Calculated distance to the site's neighbours and gap between filled and empty levels of point defects in crystals that contain oxygen

The distance to the site's neighbours and gap between filled and empty levels of 10 point defects in crystals that contain oxygen were computed with the unnamed code, using r2SCAN, and are shown in the following table.

| crystal | crystal structure | defect | mean distance to neighbours (Å) | gap between filled and empty levels (eV) |
|---|---|---|---|---|
| MgAlInO4 | R3m | Si-doped, cell of 28 atoms | 1.7634 | 0.0 |
| Zn3CdO4 | P3m1 | 16.7% Al | 1.8724 | 0.0 |
| TiO2 | C2/m | 12.5% N | 1.8869 | 0.8 |
| V2O5 | Pmmn | Ta-doped, cell of 28 atoms | 1.9348 | 1.9 |
| ScVO4 | I4_1/a | Ag-doped, cell of 24 atoms | 1.9662 | 1.1 |
| Ta2O5 | Pmmn | 6.25% Sb | 1.9788 | 2.8 |
| HfTi3O8 | Cm | N-doped, cell of 36 atoms | 2.0357 | 1.1 |
| AlGaIn2O6 | P-6m2 | Pb-doped, cell of 40 atoms | 2.3009 | 0.0 |
| SrSc2O4 | Cmcm | Y-doped, cell of 42 atoms | 2.3698 | 0.0 |
| SnO2 | rutile | 6.25% P | 2.3759 | 0.7 |

We see no clear connection between the distance to the site's neighbours and the gap between filled and empty levels of these crystals. The distance to the site's neighbours hardly differs between Ag-doped ScVO4 (1.9662 Å) and Ta2O5 with 6.25% Sb (1.9788 Å), while the gap between filled and empty levels does: 1.1 eV for Ag-doped ScVO4, 2.8 eV for Ta2O5 with 6.25% Sb.